# Calculated net spin moment per atom, formation energy and volume per atom of crystals that contain tin

I run PBE+U calculations in VASP 6.6.1 for 14 crystals that contain tin, and the table shows the resulting net spin moment per atom, formation energy and volume per atom. I include the mean atomic mass for comparison, but it comes straight from the formula, not from the calculations.

| crystal | structure | net moment per atom (μB) | formation energy (eV/atom) | volume per atom (Å³) | mean atomic mass (u) |
|---|---|---|---|---|---|
| Rb2Mn3SnF12 | R-3m | 0.28 | -2.964 | 18.7 | 38 |
| K2Fe3SnF12 | C2/m | 0.22 | -2.771 | 17.4 | 33 |
| Fe2SnF6 | P4_2/mnm | 0.00 | -2.552 | 14.8 | 38 |
| Mn2SnO4 | Imma | 0.00 | -2.065 | 13.1 | 42 |
| KCrSnO4 | Cc | 0.00 | -1.910 | 18.3 | 39 |
| NaMnSnO4 | Cmcm | 0.57 | -1.868 | 13.2 | 37 |
| NiSn2O5 | Cmcm | 0.00 | -1.827 | 13.4 | 47 |
| SrCo2Sn2O8 | P1 | 0.61 | -1.825 | 17.2 | 44 |
| FeWSn2O6 | C2/m | 0.00 | -1.769 | 13.5 | 57 |
| FeAgSnO4 | Pmc2_1 | 0.00 | -1.501 | 12.1 | 49 |
| Gd3Pt8Sn3 | Pnnm | 1.54 | -0.817 | 20.2 | 171 |
| EuPdSn | Pnma | 2.39 | -0.765 | 24.7 | 126 |
| Eu2Pd5Sn4 | Cmce | 1.30 | -0.647 | 23.5 | 119 |
| EuNi2Sn3Pb | Pnma | 1.01 | -0.270 | 22.1 | 119 |

Crystals with a larger net spin moment per atom mostly have a larger volume per atom as well, though not without exception. Compare NaMnSnO4 with KCrSnO4. The net spin moment per atom is 0.57 μB for NaMnSnO4 and 0.00 μB for KCrSnO4. The volume per atom is 13.2 Å³ and 18.3 Å³. So NaMnSnO4 has the larger net spin moment per atom and yet the smaller volume per atom.